We calculated the density, formation energy and mean nearest-neighbour distance of 10 crystals of four elements with LDA as implemented in SIESTA 5.4.2, and the table that follows reports the values obtained. The column giving the mean atomic mass is determined by the formula of each crystal rather than by the calculations.

\begin{tabular}{lrrrrr}
\hline
crystal & structure & density (g/cm³) & formation energy (eV/atom) & mean nearest-neighbour distance (Å) & mean atomic mass (u) \\
\hline
MoSnSe2S2 & Cm & 5.82 & -0.441 & 2.49 & 72.8 \\
GaInSbP & Pmc2\_1 & 5.33 & -0.172 & 2.47 & 84.3 \\
ZnAlGaSe4 & I-4 & 4.90 & -0.703 & 2.41 & 68.3 \\
Cu2ZnSnS4 & Ama2 & 4.74 & -0.462 & 2.28 & 54.9 \\
Sr2NbSnO6 & P4/mmm & 6.11 & -3.013 & 2.17 & 48.3 \\
LiAgSnN2 & P-4m2 & 6.41 & 0.015 & 2.16 & 52.3 \\
Sr2CdPdO4 & P4/mmm & 5.63 & -1.894 & 2.11 & 57.3 \\
Ca2YTaF12 & C222 & 4.85 & -4.066 & 2.07 & 36.1 \\
Hf2SiGeO8 & P-1 & 7.95 & -3.161 & 1.85 & 48.8 \\
YAl3B2N6 & Cm & 3.70 & -1.372 & 1.68 & 23.0 \\
\hline
\end{tabular}

Of all the crystals listed, Hf2SiGeO8 shows the highest density (7.95 g/cm³) and YAl3B2N6 the lowest (3.70 g/cm³). In the present set, the density varies without any clear dependence on the mean atomic mass. For the 3 crystals that contain oxygen, the mean density is 6.56 g/cm³, and for all other crystals in the table it is 5.11 g/cm³. For Sr2NbSnO6 the mean atomic mass is 48.3 u and for Hf2SiGeO8 it is 48.8 u, so the two hardly differ, yet the density amounts to 6.11 g/cm³ in the first case and 7.95 g/cm³ in the second. Measured volumes are usually slightly larger than those from LDA, so the densities computed here are likely slightly too high.